Crystals of space group C2: computed bulk modulus and longitudinal speed of sound

The table lists 12 crystals of space group C2. For each, the bulk modulus and longitudinal speed of sound come from EAM calculations run in LAMMPS.

| crystal | bulk modulus (GPa) | longitudinal speed of sound (km/s) |
|---|---|---|
| Pd5Pt3Mo4 | 170 | 3.968 |
| CoCu | 142 | 5.025 |
| W3Mo5 | 285 | 5.872 |
| Co3NiCu4 | 141 | 5.058 |
| CoNiCu | 162 | 5.371 |
| Pd7PtMo4 | 144 | 3.903 |
| Co4Ag | 162 | 4.945 |
| FeNi2Pd2Pt | 186 | 4.561 |
| Ag3Au2Pt | 150 | 3.578 |
| CoNi3Pd2 | 148 | 4.633 |
| Pd3Pt5Mo4 | 190 | 3.951 |
| AgAu2Pt3 | 218 | 3.788 |

The longitudinal speed of sound is highest for W3Mo5 (5.872 km/s) and lowest for Ag3Au2Pt (3.578 km/s). I see no clear link between the longitudinal speed of sound and the bulk modulus here. Averaged over the 6 crystals that contain platinum, the longitudinal speed of sound is 3.958 km/s, against 5.151 km/s for the rest.